### Computed elastic constant C13, elastic constant C11 and electronic permittivity for crystals of two elements

We calculated the elastic constant C13, elastic constant C11 and electronic permittivity of 10 crystals of two elements with PBE+D3(BJ), running the calculations in VASP. The table gathers the results.

<table>
<tr><th>crystal</th><th>structure</th><th>C13 (GPa)</th><th>C11 (GPa)</th><th>electronic relative permittivity</th></tr>
<tr><td>MoSe2</td><td>R3m</td><td>18.3</td><td>186.4</td><td>14.7</td></tr>
<tr><td>AsI3</td><td>R-3</td><td>6.0</td><td>36.5</td><td>8.7</td></tr>
<tr><td>ZnSe</td><td>wurtzite</td><td>36.5</td><td>101.2</td><td>7.1</td></tr>
<tr><td>BiI3</td><td>P-31m</td><td>4.8</td><td>24.6</td><td>6.8</td></tr>
<tr><td>Al2S3</td><td>P-3m1</td><td>10.1</td><td>164.7</td><td>6.3</td></tr>
<tr><td>GaN</td><td>wurtzite</td><td>85.4</td><td>333.1</td><td>5.9</td></tr>
<tr><td>ScI3</td><td>P-31m</td><td>3.5</td><td>36.1</td><td>5.6</td></tr>
<tr><td>ZnCl2</td><td>P4_2/nmc</td><td>11.2</td><td>57.1</td><td>3.1</td></tr>
<tr><td>BiF5</td><td>I4/m</td><td>3.9</td><td>19.1</td><td>2.7</td></tr>
<tr><td>TaF5</td><td>I4/m</td><td>5.2</td><td>17.9</td><td>2.3</td></tr>
</table>

For elastic constant C13, the table runs from 3.5 GPa for ScI3 up to 85.4 GPa for GaN. Sort the rows by elastic constant C11 and the elastic constant C13 mostly climbs along with it, so a higher elastic constant C11 usually means a higher elastic constant C13. ScI3 and TaF5 run against this tendency. ScI3 has the higher elastic constant C11 of the two (36.1 GPa and 17.9 GPa), while its elastic constant C13 is lower (3.5 GPa and 5.2 GPa).